**Density, maximum zone-centre phonon frequency without LO shift, formation energy and volume per atom of crystals of space group P2/m**

For 12 crystals of space group P2/m, the table gives the density, maximum zone-centre phonon frequency without LO shift, formation energy and volume per atom as calculated with PBE+D3(BJ). The calculations were run in VASP 6.6.1.

| crystal | density (g/cm³) | max. phonon at Γ, no LO shift (cm⁻¹) | formation energy (eV/atom) | volume per atom (Å³) |
|---|---|---|---|---|
| CaCdI4 | 4.9 | 202 | -1.394 | 37.4 |
| MgZnI4 | 5.1 | 248 | -1.061 | 32.4 |
| TaBiBr8 | 5.3 | 246 | -0.979 | 31.9 |
| TaSbBr8 | 5.0 | 245 | -0.930 | 31.3 |
| HfTeSe | 8.0 | 204 | -1.063 | 26.6 |
| ZrHfTe2Se2 | 7.1 | 223 | -1.088 | 26.5 |
| MgZnBr4 | 4.4 | 284 | -1.371 | 25.7 |
| SiSnSe2S2 | 4.6 | 424 | -0.440 | 22.1 |
| MgZnCl4 | 3.0 | 330 | -1.587 | 21.6 |
| Hf2PtSnS8 | 6.1 | 335 | -1.100 | 21.0 |
| NbGaS4 | 4.1 | 352 | -0.767 | 19.4 |
| CaCdH4O4 | 3.5 | 3709 | -1.519 | 10.3 |

On the whole, the volume per atom tends to be smaller where the maximum zone-centre phonon frequency without LO shift is higher. This does not hold for MgZnI4 and HfTeSe. Although MgZnI4 has a higher maximum zone-centre phonon frequency without LO shift, 248 cm⁻¹ against 204 cm⁻¹, its volume per atom of 32.4 Å³ is larger than the 26.6 Å³ of HfTeSe. In the series MgZnCl4 330 cm⁻¹, MgZnBr4 284 cm⁻¹, MgZnI4 248 cm⁻¹, only one element changes, moving down a group of the periodic table, and the maximum zone-centre phonon frequency without LO shift falls at every step. CaCdH4O4 has the highest maximum zone-centre phonon frequency without LO shift in the table, 3709 cm⁻¹, and CaCdI4 the lowest, 202 cm⁻¹.